### Volumes per atom in crystals that contain iridium

For this comparison I took 19 crystals that contain iridium and calculated their volumes per atom with SevenNet-0, using SevenNet 0.13.0. I include the mean atomic mass for reference. It depends only on the formula.

```
crystal         structure  mean atomic mass (u)  volume per atom (Å³)
Sc3IrC4              Immm                  46.9                  11.8
Rb2IrF6             P-3m1                  53.0                  17.7
Co2IrSi6            P-3m1                  53.2                  13.8
Al6Cu4IrRu           P2/m                  59.1                  14.3
CaMnIrP2            I-4m2                  69.8                  15.4
Ba2IrO4            I4/mmm                  75.8                  15.9
InAgIr4O8           F-43m                  80.0                  13.2
Mn3Ir            P6_3/mmc                  89.3                  11.8
Ni3Pd2PtIr2Si4         Pm                  90.1                  13.3
Mn2NiIr              C2/m                  90.2                  11.6
Co5Ir3Mo8            Fmm2                 102.4                  13.8
YIr2Si2            I4/mmm                 105.9                  16.7
Ni2AuIr              Pmmm                 126.6                  13.4
NiCuIr2             P-6m2                 126.7                  13.1
CuIr              WC type                 127.9                  13.6
Cu3Pt2Ir             P3m1                 128.8                  13.9
IrRu               P4/nmm                 146.6                  14.2
IrRu                 C2/m                 146.6                  14.2
HfFeIr6             Fm-3m                 173.5                  14.8
```

I looked for a link between the mean atomic mass and the volume per atom in these crystals and did not find a clear one. The volumes per atom range from 11.6 Å³ for Mn2NiIr up to 17.7 Å³ for Rb2IrF6. Nearly equal mean atomic masses need not mean similar volumes per atom. Rb2IrF6 has 53.0 u and 17.7 Å³, Co2IrSi6 has 53.2 u and 13.8 Å³.